Maximum gap near the Fermi level and defect formation energy for a set of point defects in crystals that contain oxygen

The following 16 point defects in crystals that contain oxygen are listed with their maximum gap near the Fermi level and defect formation energy, as calculated with PBEsol in the program Quantum ESPRESSO 7.5.

| crystal | crystal structure | defect | max. gap near the Fermi level (eV) | defect formation energy (eV) |
|---|---|---|---|---|
| Sc2AlGaO6 | R3 | Sc vacancy (site 2 of 2), cell of 39 atoms | 4.305 | 12.80 |
| Mg4ZrTiO8 | C2/m | Mg vacancy (4-fold site), cell of 27 atoms | 2.415 | 8.83 |
| SrSiO3 | cubic perovskite | O vacancy, cell of 39 atoms | 1.312 | 5.94 |
| Mg2ZnO3 | P-3m1 | Zn vacancy, +3% biaxial strain in the (0001) plane, cell of 23 atoms | 3.090 | 5.37 |
| SiO2 | P4_2/mnm | Li interstitial, cell of 25 atoms | 5.445 | 4.75 |
| GaInO3 | R-3 | Cu interstitial, cell of 41 atoms | 0.214 | 3.29 |
| Al4SiO8 | C2/m | Al interstitial, cell of 27 atoms | 1.670 | 3.20 |
| Mg6ZnO7 | C2/m | Zn-on-Mg antisite (site 2 of 3), cell of 42 atoms | 3.491 | 2.80 |
| Y2O3 | Ia-3 | H interstitial, cell of 41 atoms | 3.473 | 2.02 |
| HfTiO4 | I-4m2 | Ti-on-Hf antisite, −1.6% biaxial strain in the (001) plane, cell of 30 atoms | 2.424 | 1.22 |
| AlInSn2O6 | R3 | In vacancy, cell of 39 atoms | 0.954 | 0.58 |
| Mg2GeSnO6 | R3 | Sn-on-Ge antisite, cell of 40 atoms | 3.175 | 0.47 |
| ZrHf2TiO8 | Pm | Zr-on-Hf antisite (site 2 of 2), cell of 24 atoms | 2.282 | 0.28 |
| ZrHf3O8 | I-42m | Zr-on-Hf antisite (site 1 of 2), cell of 24 atoms | 4.324 | 0.24 |
| AlGaIn2O6 | R3 | Ga-on-In antisite (site 2 of 2), cell of 40 atoms | 2.140 | -0.47 |
| ScAlIn2O6 | R3 | Sc-on-In antisite (site 1 of 2), cell of 40 atoms | 3.016 | -4.81 |

Knowing the defect formation energy of a crystal in this table says little about its maximum gap near the Fermi level. All defects considered are neutral. Their energies refer to atoms exchanged with the pure elements.